Here you find 10 films with (110) faces with their work function and density of states near the Fermi level, all calculated with PBEsol using SIESTA. For the structures themselves I relied on a prior relaxation with PBE.

| crystal | crystal structure | film | work function (eV) | DOS within 0.2 eV of the Fermi level (states/eV per atom) |
|---|---|---|---|---|
| CsNaAu2(110) | P4/mmm | 11.1 Å | 3.0 | 0.090 |
| NiMo(110) | P4/nmm | 11.1 Å | 4.7 | 1.288 |
| Ni(110) | fcc | 8.7 Å | 4.2 | 1.942 |
| ZrN(110) | rock salt | 11.4 Å | 2.4 | 0.388 |
| LiGe(110) | I4_1/a | 3.5 Å | 3.3 | 0.307 |
| In2Ni3Bi2(110) | C2/m | 7.9 Å | 4.0 | 0.607 |
| Nb6C5(110) | C2/m | 4.5 Å | 2.9 | 0.731 |
| Sc3PSe2(110) | – | 12 Å, P at the surface | 3.6 | 0.606 |
| NbW6(110) | C2/m | 8.8 Å | 4.3 | 0.732 |
| Hf2NiRu(110) | P4/mmm | 9.1 Å | 3.8 | 0.827 |

A larger work function tends to come with a higher density of states near the Fermi level here, although the pattern is not strict. Compare CsNaAu2(110) with ZrN(110): with work function values of 3.0 eV and 2.4 eV, the work function of CsNaAu2(110) is larger. Its density of states near the Fermi level, however, is lower, at 0.090 states/eV per atom against 0.388 states/eV per atom. Among the 4 crystals that contain nickel, the density of states near the Fermi level averages 1.166 states/eV per atom. The remaining crystals average 0.476 states/eV per atom. The density of states near the Fermi level ranges from 0.090 states/eV per atom for CsNaAu2(110) up to 1.942 states/eV per atom for Ni(110).